# Ionisation energy, electron affinity and minimum direct gap for a set of single layers

Calculations with PBEsol+D3(BJ) in SIESTA gave the ionisation energy, electron affinity and minimum direct gap of 7 single layers, which are collected in this table. Structural relaxation had been done beforehand with PBE+D3(BJ).

```
crystal   ionisation energy (eV)  electron affinity (eV)  minimum direct gap (eV)
MgCdCl4                     8.00                    3.68                     4.34
CuI                         4.68                    2.15                     2.53
Bi2Te2S                     5.47                    4.48                     1.28
InSe                        5.96                    4.25                     1.78
Sb2Te2Se                    4.96                    4.26                     0.98
Tl2O                        4.68                    3.84                     0.85
GaSe                        5.86                    3.75                     2.21
```

In most cases, a larger minimum direct gap went with a smaller electron affinity. Bi2Te2S and Tl2O went against this. With a minimum direct gap of 1.28 eV, Bi2Te2S exceeded Tl2O, at 0.85 eV, yet the electron affinity of Bi2Te2S was 4.48 eV and thus larger than the 3.84 eV of Tl2O. No crystal in the table had a minimum direct gap above that of MgCdCl4, which was 4.34 eV, or below that of Tl2O, which was 0.85 eV.